In the table, calculated values of the minimum direct gaps are given for 8 crystals that contain hafnium. The calculations were performed with VASP 6.6.1 at the SCAN level. The crystal structures had been relaxed beforehand with PBE+D3(BJ). The mean atomic mass was determined from the formula of each crystal, not from the calculations.

```
crystal    structure  minimum direct gap (eV)  mean atomic mass (u)
HfSeS          P-3m1                     1.24                  96.5
Hf2P3I3           Pm                     0.50                 103.8
HfS2       CdI2 type                     2.09                  80.9
ZrHf2S6         C2/m                     1.27                  71.2
HfSeS           P2/m                     0.93                  96.5
HfPtSe4         P2/m                     0.72                 114.9
HfSn3Se8       P-3m1                     0.42                  97.2
HfSnSe2S2      P-3m1                     1.39                  86.5
```

The largest minimum direct gap in the table is found for HfS2 (2.09 eV), and the smallest for HfSn3Se8 (0.42 eV). Crystals with a larger minimum direct gap tend to have a lower mean atomic mass. A departure from this tendency is seen for HfPtSe4 and HfSn3Se8. Although the minimum direct gap of HfPtSe4 (0.72 eV) is larger than that of HfSn3Se8 (0.42 eV), its mean atomic mass is higher, at 114.9 u against 97.2 u. The 5 crystals that contain sulfur have a mean minimum direct gap of 1.38 eV, while the mean for the others is 0.55 eV.